### Calculated maximum shift of a host atom and gap between filled and empty levels for point defects in crystals that contain selenium

The table gives maximum shift of a host atom and gap between filled and empty levels of 7 point defects in crystals that contain selenium. These are calculated values, obtained with PBEsol in VASP 6.6.1.

\begin{tabular}{lrrrr}
\hline
crystal & crystal structure & defect & max. shift of a host atom (Å) & gap between filled and empty levels (eV) \\
\hline
LaTlSe2 & R-3m & Se-on-Tl antisite, cell of 28 atoms & 0.0 & 0.28 \\
ZnCd3SeS3 & R3m & Cu interstitial, cell of 33 atoms & 0.1 & 0.00 \\
BeSe & zinc blende & Li interstitial, cell of 33 atoms & 0.1 & 0.00 \\
Sn2PbTe2Se & P3m1 & Sn vacancy (next to 6 Te), cell of 23 atoms & 0.2 & 0.00 \\
HgSe & P3\_121 & Se-on-Hg antisite, cell of 24 atoms & 0.4 & 0.31 \\
Na2Si2Se5 & Cmcm & Si vacancy (site 1 of 2), cell of 35 atoms & 0.9 & 1.16 \\
Mg3Cd3Te5Se & P3m1 & Se interstitial, cell of 37 atoms & 1.3 & 1.12 \\
\hline
\end{tabular}

Sorting by maximum shift of a host atom roughly sorts by gap between filled and empty levels too. A larger maximum shift of a host atom mostly means a larger gap between filled and empty levels. The trend fails for the Sn vacancy in Sn2PbTe2Se and the Se-on-Tl antisite in LaTlSe2. Of the two, the Sn vacancy in Sn2PbTe2Se has the larger maximum shift of a host atom, at 0.2 Å against 0.0 Å. Yet its gap between filled and empty levels of 0.00 eV is smaller than the 0.28 eV of the Se-on-Tl antisite in LaTlSe2.